**Computed elastic constant C44, shear modulus, elastic constant C33 and density for crystals that contain silicon**

The table below lists the elastic constant C44, shear modulus, elastic constant C33 and density of 17 crystals that contain silicon, as calculated with SevenNet-0 in SevenNet.

| crystal | C44 (GPa) | shear modulus (GPa) | C33 (GPa) | density (g/cm³) |
|---|---|---|---|---|
| Ni2PtSi6 (P-3m1) | 16 | 13.89 | 191.8 | 6.26 |
| Pd6Si2Ge (P-6) | 32 | 25.14 | 161.7 | 9.49 |
| HfSi5C6 (P3m1) | 45 | 79.72 | 396.6 | 4.79 |
| Si4GeSnC4 (R3m) | 55 | 64.83 | 255.0 | 4.36 |
| SnSiO4 (P-3m1) | 18 | 25.89 | 205.1 | 2.59 |
| Ni6Si2Ge (P-62m) | 68 | 42.95 | 190.4 | 7.72 |
| LaNbSi2O8 (I-4m2) | 40 | 53.69 | 363.4 | 4.73 |
| Ta3Co3SiGe2 (P-6) | 60 | 41.88 | 234.8 | 11.79 |
| ZrCoRuSi2 (I-4m2) | 46 | 49.23 | 290.9 | 6.95 |
| Si5Ge2Pb (R3m) | 2 | 9.56 | 80.8 | 4.34 |
| ZrSi2C3 (P3m1) | 24 | 56.35 | 376.8 | 4.12 |
| Ni3PtSi2 (P-3m1) | 27 | 14.81 | 299.6 | 9.91 |
| Hf5AlSiC3 (R3m) | 76 | 71.04 | 251.2 | 10.50 |
| Si6GeSnC6 (R3m) | 53 | 66.29 | 264.7 | 4.09 |
| Si3SnC4 (R3m) | 3 | 16.83 | 65.4 | 4.15 |
| Si4GeSn2 (R3m) | 13 | 16.84 | 88.5 | 4.11 |
| ZnIn6SiN8 (P3m1) | 49 | 51.72 | 212.5 | 6.32 |

The elastic constant C44 ranges from 2 GPa for Si5Ge2Pb to 76 GPa for Hf5AlSiC3. A higher shear modulus is, for the most part, accompanied by a higher elastic constant C44.

HfSi5C6 and Ni6Si2Ge form an exception: the higher shear modulus belongs to HfSi5C6 (79.72 GPa, compared with 42.95 GPa), whereas its elastic constant C44 (45 GPa) is lower than that of Ni6Si2Ge (68 GPa). The tendency is not followed by ZrSi2C3 and Ta3Co3SiGe2 either. For ZrSi2C3 the shear modulus is 56.35 GPa and for Ta3Co3SiGe2 it is 41.88 GPa, so that ZrSi2C3 has the higher shear modulus. Its elastic constant C44, however, is lower: 24 GPa for ZrSi2C3 against 60 GPa for Ta3Co3SiGe2.